For this exercise, 8 crystals that contain bismuth were calculated with PET-MAD-S 1.6+D3(BJ) in UPET, and the table gives their volume per atom and Poisson's ratio. Keep in mind that the mean atomic mass needs no calculation of this kind, since the formula alone fixes it.

<table>
<tr><th>crystal</th><th>structure</th><th>volume per atom (Å³)</th><th>mean atomic mass (u)</th><th>Poisson's ratio</th></tr>
<tr><td>Bi4Te3SeS2</td><td>Cm</td><td>30.55</td><td>136.18</td><td>0.245</td></tr>
<tr><td>Bi2Sb2Te3S3</td><td>Cm</td><td>29.55</td><td>114.05</td><td>0.252</td></tr>
<tr><td>LiBiCl4</td><td>C2/m</td><td>25.49</td><td>59.62</td><td>0.253</td></tr>
<tr><td>Bi3SbTe3Se3</td><td>Cm</td><td>31.39</td><td>136.84</td><td>0.266</td></tr>
<tr><td>Bi2Sb2Te2Se3S</td><td>Cm</td><td>29.79</td><td>118.57</td><td>0.268</td></tr>
<tr><td>Bi2Sb2TeSe3S2</td><td>Pm</td><td>28.03</td><td>109.01</td><td>0.272</td></tr>
<tr><td>Bi2S2BrCl</td><td>Pmn2_1</td><td>26.60</td><td>99.57</td><td>0.282</td></tr>
<tr><td>Bi4S4BrCl3</td><td>Pm</td><td>26.21</td><td>95.87</td><td>0.292</td></tr>
</table>

The order by volume per atom and the order by mean atomic mass are identical here. Calculations of this kind do not tell us whether all of these crystals can be made. Some of them exist only on paper.